### Summary: mean nearest-neighbour distance and surface energy of films that contain oxygen

I calculated the mean nearest-neighbour distance and surface energy of 10 films that contain oxygen with MACE-MPA-0, using MACE 0.3.16, and the values are collected below.

<table>
<tr><th>crystal</th><th>crystal structure</th><th>film</th><th>mean nearest-neighbour distance (Å)</th><th>surface energy (J/m²)</th></tr>
<tr><td>Sr4As2O(100)</td><td>I4/mmm</td><td>4.9 Å</td><td>2.7308</td><td>0.55</td></tr>
<tr><td>CdO(110)</td><td>rock salt</td><td>6.6 Å</td><td>2.2946</td><td>1.08</td></tr>
<tr><td>ZnO(110)</td><td>rock salt</td><td>4.5 Å</td><td>2.1378</td><td>1.56</td></tr>
<tr><td>MgZnO2(100)</td><td>Pmmn</td><td>7.6 Å</td><td>2.0663</td><td>1.71</td></tr>
<tr><td>SnO2(001)</td><td>rutile</td><td>8.0 Å</td><td>2.0288</td><td>1.91</td></tr>
<tr><td>SrCu2O3(100)</td><td>Pmmn</td><td>4.0 Å</td><td>1.9777</td><td>0.84</td></tr>
<tr><td>Ta2O5(010)</td><td>Cmmm</td><td>6.4 Å</td><td>1.9364</td><td>0.70</td></tr>
<tr><td>TaAlO4(001)</td><td>C2/m</td><td>18.4 Å</td><td>1.8807</td><td>0.77</td></tr>
<tr><td>AlGaCu2O4(10-10)</td><td>P-3m1</td><td>5.0 Å</td><td>1.8673</td><td>0.71</td></tr>
<tr><td>MgSiO3(100)</td><td>C2/m</td><td>15.5 Å</td><td>1.7861</td><td>0.86</td></tr>
</table>

Of all entries, Sr4As2O(100) shows the largest mean nearest-neighbour distance, at 2.7308 Å, while the smallest mean nearest-neighbour distance belongs to MgSiO3(100), at 1.7861 Å. There is no clear pattern connecting the mean nearest-neighbour distance with the surface energy in these data.